This data set lists the volume per atom, shear modulus, density and bulk modulus of 11 crystals that contain tin, all calculated with PET-OMat-S in UPET 0.3.1.

| crystal | volume per atom (Å³) | shear modulus (GPa) | density (g/cm³) | bulk modulus (GPa) |
|---|---|---|---|---|
| Th2Sn3Bi3 (R-3m) | 29.097 | 17.5 | 10.3 | 61 |
| Si7Sn5 (Cm) | 26.303 | 33.4 | 4.2 | 56 |
| SiSn (P2_1) | 24.337 | 25.4 | 5.0 | 40 |
| CuSnTeSe (R3m) | 23.554 | 18.1 | 6.9 | 58 |
| CoSnPb (Ima2) | 19.970 | 36.8 | 10.7 | 74 |
| Sc2Ni2SnTe (R3m) | 19.218 | 59.4 | 6.5 | 88 |
| Sc3SnN (Pm-3m) | 17.792 | 66.8 | 5.0 | 103 |
| Cu3Ag7Pd2Sn4 (Pm) | 17.736 | 20.6 | 9.6 | 85 |
| Ni3CuSn2Bi (Cm) | 17.519 | 30.4 | 9.3 | 96 |
| CuAg3Pd2Sn2 (Pm) | 17.453 | 19.9 | 10.0 | 101 |
| Ba2TiSnO6 (Amm2) | 14.195 | 76.0 | 6.3 | 114 |

A larger volume per atom mostly goes together with a lower bulk modulus in this set, with some exceptions. Set against SiSn, Th2Sn3Bi3 breaks the pattern: with 29.097 Å³ its volume per atom is larger than the 24.337 Å³ of SiSn, but with 61 GPa its bulk modulus is higher than the 40 GPa of SiSn. Of all entries, Th2Sn3Bi3 has the largest volume per atom, at 29.097 Å³, while Ba2TiSnO6 has the smallest volume per atom, at 14.195 Å³.